## Comparing maximum zone-centre phonon frequency without LO shift, minimum optical phonon frequency and volume per atom across crystals of space group I4mm

In this example we look at 8 crystals of space group I4mm. For each of them the table gives the maximum zone-centre phonon frequency without LO shift, minimum optical phonon frequency and volume per atom, all calculated with PBEsol using VASP.

| crystal | max. phonon at Γ, no LO shift (cm⁻¹) | min. optical phonon at Γ (cm⁻¹) | volume per atom (Å³) |
|---|---|---|---|
| Ca4BiAs | 228.88 | 70 | 29.3 |
| ScAlInN3 | 704.96 | -93 | 10.9 |
| MoSiC | 466.15 | 123 | 11.4 |
| Y2Sc4InN7 | 641.36 | 85 | 12.4 |
| K2SnI4BrCl | 268.04 | -38 | 37.5 |
| KNa2AuO2 | 586.84 | 96 | 18.2 |
| NaAgHgO2 | 560.56 | 54 | 15.3 |
| Cs2Tl2BrCl5 | 216.63 | -29 | 34.6 |

Reading down the column, we find that the volume per atom is largest for K2SnI4BrCl, at 37.5 Å³, and smallest for ScAlInN3, at 10.9 Å³. In most cases, the crystal with the larger volume per atom of a pair is also the one whose maximum zone-centre phonon frequency without LO shift is lower, so one property tends to fall as the other rises. The comparison of KNa2AuO2 with MoSiC goes against the trend. Although KNa2AuO2 has the larger volume per atom of the two, 18.2 Å³ rather than 11.4 Å³, its maximum zone-centre phonon frequency without LO shift is higher: 586.84 cm⁻¹ against 466.15 cm⁻¹. Here is a point that often confuses beginners. When a table of phonon frequencies shows a negative number, it is reporting an imaginary frequency, and an imaginary frequency means that the structure is not stable in the form shown.